# Crystals of space group Pmm2 and their densities of states near the Fermi level

The table below lists the densities of states near the Fermi level of 13 crystals of space group Pmm2, calculated with PBEsol in GPAW. The mean atomic mass column needs no calculation of the crystal. The formula fixes it.

| crystal | mean atomic mass (u) | DOS within 0.2 eV of the Fermi level (states/eV per atom) |
|---|---|---|
| TaNbN2 | 75.47 | 0.067 |
| Cu4Ag3Pt | 96.61 | 0.252 |
| K2NbBiO6 | 47.61 | 0.278 |
| In2Sb2As3P | 91.11 | 0.281 |
| AlCd3Au3As | 128.76 | 0.290 |
| Ag3As | 99.63 | 0.298 |
| Hg7Pd | 188.82 | 0.327 |
| Al4NiPt2Ir | 93.63 | 0.334 |
| Ag3Au3Bi2 | 166.56 | 0.350 |
| Zr2HfTaSi4 | 81.78 | 0.480 |
| In2Ni3Pd3Sb2 | 96.85 | 0.512 |
| AlCd3Ir3As | 126.97 | 0.524 |
| TiNbN2 | 42.20 | 0.606 |

The mean atomic mass does not follow the density of states near the Fermi level in any clear way here. TiNbN2 has the highest density of states near the Fermi level, 0.606 states/eV per atom, and TaNbN2 the lowest, 0.067 states/eV per atom.